**A table of mean nearest-neighbour distance and surface energy for films with (100) faces**

Using MACE-MPA-0 in MACE, we calculated the mean nearest-neighbour distance and surface energy of 17 films with (100) faces, and the results are listed below.

```
crystal        crystal structure    film  mean nearest-neighbour distance (Å)  surface energy (J/m²)
VWN2(100)                   Imm2   8.5 Å                                 2.04                  2.055
NiSi(100)                   Pnma  10.2 Å                                 2.29                  2.036
TiNbSi2(100)                Immm   5.4 Å                                 2.63                  1.995
ThFe2Si2(100)             I4/mmm   6.0 Å                                 2.39                  1.872
ZrGe(100)                   Pnma  10.5 Å                                 2.67                  1.869
CoCu4(100)                  C2/m  11.0 Å                                 2.51                  1.639
NbGa3(100)                I4/mmm   5.7 Å                                 2.71                  1.525
Ti2Si3Ge(100)                 C2   4.2 Å                                 2.54                  1.431
AlCu(100)                   C2/m   5.9 Å                                 2.44                  1.272
Si5C(100)                   Imm2   5.3 Å                                 2.02                  1.104
CoPtGe2(100)              Pmn2_1   3.6 Å                                 2.44                  1.039
LaY3P4(100)               I4/mmm  11.6 Å                                 2.81                  0.736
TiO2(100)                 rutile   6.9 Å                                 1.89                  0.660
ZrHfO4(100)                 Cmmm   6.9 Å                                 2.01                  0.655
CoSbO4(100)                I-4m2   7.8 Å                                 1.93                  0.636
Zn3SeS2(100)                Imm2   5.8 Å                                 2.33                  0.411
ZrSe2(100)                P2_1/c  12.8 Å                                 2.66                  0.321
```

For mean nearest-neighbour distance, the extremes are LaY3P4(100) (2.81 Å), with the largest value, and TiO2(100) (1.89 Å), with the smallest value. Knowing the mean nearest-neighbour distance of a crystal in this set tells you little about its surface energy.